For 13 films with (110) faces, the band gap and ionisation energy given here were obtained from calculations with PBEsol, performed in GPAW.

| crystal | crystal structure | film | band gap (eV) | ionisation energy (eV) |
|---|---|---|---|---|
| NaNO2(110) | Imm2 | 8.9 Å | 2.47 | 5.644 |
| SrSe(110) | rock salt | 13.2 Å | 1.83 | 4.156 |
| TiO2(110) | C2/m | 10.7 Å | 2.78 | 7.340 |
| GaAs(110) | zinc blende | 16.3 Å | 0.83 | 4.922 |
| CaSe(110) | rock salt | 6.2 Å | 1.17 | 3.996 |
| MgCdSe2(110) | I-42d | 10.6 Å | 1.92 | 5.995 |
| AlP(110) | zinc blende | 7.7 Å | 1.32 | 5.785 |
| Hg2TeSe(110) | – | 9 Å, Te at the surface | 0.48 | 4.810 |
| ScN(110) | – | 10 Å, Sc at the surface | 0.34 | 3.385 |
| ZnS(110) | zinc blende | 11.4 Å | 2.35 | 6.044 |
| Si3Ge2(110) | C2/m | 7.7 Å, H-capped | 1.40 | 4.786 |
| GeSnSeS(110) | Pmc2_1 | 8.8 Å | 0.94 | 4.937 |
| MgS(110) | rock salt | 20.1 Å | 1.77 | 5.062 |

Among the crystals in the table, TiO2(110) has the highest ionisation energy, at 7.340 eV, and ScN(110) has the lowest ionisation energy, at 3.385 eV. In general, the ionisation energy tends to be higher where the band gap is larger. A counterexample is provided by SrSe(110) and GeSnSeS(110). With a band gap of 1.83 eV, SrSe(110) exceeds the 0.94 eV of GeSnSeS(110) in this respect, yet its ionisation energy is lower: 4.156 eV, as opposed to 4.937 eV for GeSnSeS(110).